Here we consider 16 crystals of space group C2 and report their band gap and formation energy, which were calculated at the r2SCAN level with VASP 6.6.1. Unlike the other columns, the mean atomic mass is fixed by the formula and needs no calculation.

| crystal | mean atomic mass (u) | band gap (eV) | formation energy (eV/atom) |
|---|---|---|---|
| Ti2Ta2NbVSi12 | 52 | 0.00 | -0.489 |
| Hf3Si3As8 | 87 | 0.00 | -0.328 |
| Cd2Sn2Bi3Sb | 151 | 0.00 | 0.013 |
| ZrTi2VSi6Ge2 | 46 | 0.00 | -0.429 |
| In5As3P2 | 86 | 0.45 | -0.382 |
| Al2B3Sb5 | 70 | 0.88 | 0.215 |
| Li4VCO6 | 16 | 1.07 | -2.218 |
| Cd2SeS | 84 | 1.24 | -0.770 |
| Li3Cu5O4 | 34 | 1.64 | -1.026 |
| SiSe2 | 62 | 1.77 | -0.343 |
| Sc2In2N3F3 | 42 | 2.14 | -1.997 |
| V2Pb3O8 | 65 | 3.14 | -2.110 |
| TaNb3Ga4O16 | 41 | 3.63 | -2.639 |
| Ga3AsP2O12 | 30 | 4.53 | -2.123 |
| Li4GeCO6 | 17 | 4.99 | -2.031 |
| HfSi2GeO8 | 36 | 5.25 | -2.828 |

On the whole, the band gap is smaller where the formation energy is higher, although the trend is not strict. An example of an exception is provided by Sc2In2N3F3 and Li4VCO6. The formation energy is higher for Sc2In2N3F3 (-1.997 eV/atom) than for Li4VCO6 (-2.218 eV/atom), but the band gap is larger for Sc2In2N3F3, at 2.14 eV against 1.07 eV. A similar formation energy does not guarantee a similar band gap. For Sc2In2N3F3 and Li4GeCO6, the formation energies are -1.997 eV/atom and -2.031 eV/atom, while the band gaps are 2.14 eV and 4.99 eV.